PBEsol calculations in GPAW give the minimum direct gaps of the 15 crystals that contain boron listed here. The structures were relaxed beforehand with rev-vdW-DF2. Mean atomic masses are taken from the formulas, not from the calculations.

| crystal | structure | minimum direct gap (eV) | mean atomic mass (u) |
|---|---|---|---|
| In3B5N8 | Pmm2 | 0.312 | 31.91 |
| AlB2P3 | Cmcm | 0.731 | 23.59 |
| B6PN5 | P-62m | 0.999 | 13.82 |
| B8SbN7 | Fmm2 | 1.273 | 19.14 |
| B6PN5 | R32 | 1.840 | 13.82 |
| Al2B2PN3 | Pmm2 | 1.981 | 18.57 |
| B8PN7 | Fmm2 | 2.223 | 13.47 |
| AlBN2 | P3m1 | 2.759 | 16.45 |
| AlB3N4 | Pm | 3.506 | 14.43 |
| BN | P-6m2 | 4.353 | 12.41 |
| BN | Fmm2 | 4.443 | 12.41 |
| BN | R3m | 4.615 | 12.41 |
| BN | NiAs type | 5.126 | 12.41 |
| BN | wurtzite | 8.169 | 12.41 |
| BN | zinc blende | 8.758 | 12.41 |

Mean atomic mass and minimum direct gap tend to move in opposite directions, a higher mean atomic mass mostly paired with a smaller minimum direct gap. Compare Al2B2PN3 with B6PN5 (P-62m): mean atomic mass 18.57 u against 13.82 u, minimum direct gap 1.981 eV against 0.999 eV. The mean atomic mass of Al2B2PN3 is higher, and still its minimum direct gap is larger. Of all entries, BN (zinc blende) has the largest minimum direct gap (8.758 eV) and In3B5N8 the smallest (0.312 eV).